**Results for crystals of space group P2/m: volume per atom and effective hole mass**

This table collects the volume per atom and effective hole mass of 12 crystals of space group P2/m. Each value was calculated in CP2K with optB88-vdW.

```
crystal       volume per atom (Å³)  hole mass (mₑ)
HfSeS                       24.053            0.28
CaLuScTe2Se2                29.157            0.28
CaYScTe2Se2                 29.571            0.29
ZnHgPb6Te8                  35.739            0.38
CaScBiTe2Se2                30.408            0.42
ZnHgPb6S8                   26.997            0.47
YScAl2N4                    10.789            0.47
ZrHfTi2S8                   20.952            0.62
Si3GeO8                      8.439            1.35
Hf3GeO8                     11.837            1.84
GeSn3O8                     12.005            2.05
Ti3GeO8                     10.434            2.07
```

The effective hole mass and the volume per atom tend to move in opposite directions: where the effective hole mass is larger, the volume per atom is mostly smaller. CaScBiTe2Se2 and HfSeS run against this tendency. CaScBiTe2Se2 has the larger effective hole mass of the two (0.42 mₑ and 0.28 mₑ), while its volume per atom is larger (30.408 Å³ and 24.053 Å³). The volume per atom ranges from 8.439 Å³ for Si3GeO8 to 35.739 Å³ for ZnHgPb6Te8. A mean volume per atom of 31.219 Å³ is found for the 4 crystals that contain tellurium, compared with 15.688 Å³ for the rest.